The table lists the band gap, formation energy and mean nearest-neighbour distance of 21 crystals of space group I-4, as calculated with PBEsol in VASP.

```
crystal,band gap (eV),formation energy (eV/atom),mean nearest-neighbour distance (Å)
BeMoO4,4.01,-2.2912,1.640
CsP4F13,4.59,-2.4178,1.740
BaMgWMoO8,3.10,-2.4233,1.903
BaCaWMoO8,3.67,-2.6377,1.918
BaSrWMoO8,3.91,-2.6655,1.928
Al2GaInN4,2.05,-0.8848,1.934
LaScNb2O8,3.46,-3.1663,1.951
SrCaHfTaO6,0.00,-3.1922,2.123
SrZrNbPbO6,0.00,-2.7426,2.147
ZnAu2SiS4,0.60,-0.3558,2.254
CdAg2SiSe4,0.59,-0.3231,2.421
ZnGaInSe4,1.11,-0.5866,2.458
AlGaAu2Se4,0.00,-0.3619,2.461
CaAl2Se4,2.88,-1.1419,2.471
ScTlAg2S4,0.82,-0.6111,2.473
Ga4SbAs5,0.00,-0.1034,2.496
Sn9C,0.00,0.2337,2.514
ZnGaInTe4,0.94,-0.3226,2.667
Mg5Te4Se,2.28,-0.8948,2.685
CaMgTe2Se8,0.00,-0.2925,2.703
Li2SnPbTe4,0.25,-0.4119,2.793
```

The mean nearest-neighbour distance of Li2SnPbTe4, 2.793 Å, is the largest value in the table. At the other end, 1.640 Å is obtained for BeMoO4. In general, the mean nearest-neighbour distance is larger where the formation energy is higher. An exception is found for BeMoO4 and SrCaHfTaO6: the formation energy of BeMoO4 is higher (-2.2912 eV/atom against -3.1922 eV/atom), yet its mean nearest-neighbour distance is smaller (1.640 Å against 2.123 Å). A nearly equal formation energy (-0.8848 eV/atom and -0.8948 eV/atom) does not imply a similar mean nearest-neighbour distance, as is seen for Al2GaInN4 and Mg5Te4Se, with 1.934 Å and 2.685 Å.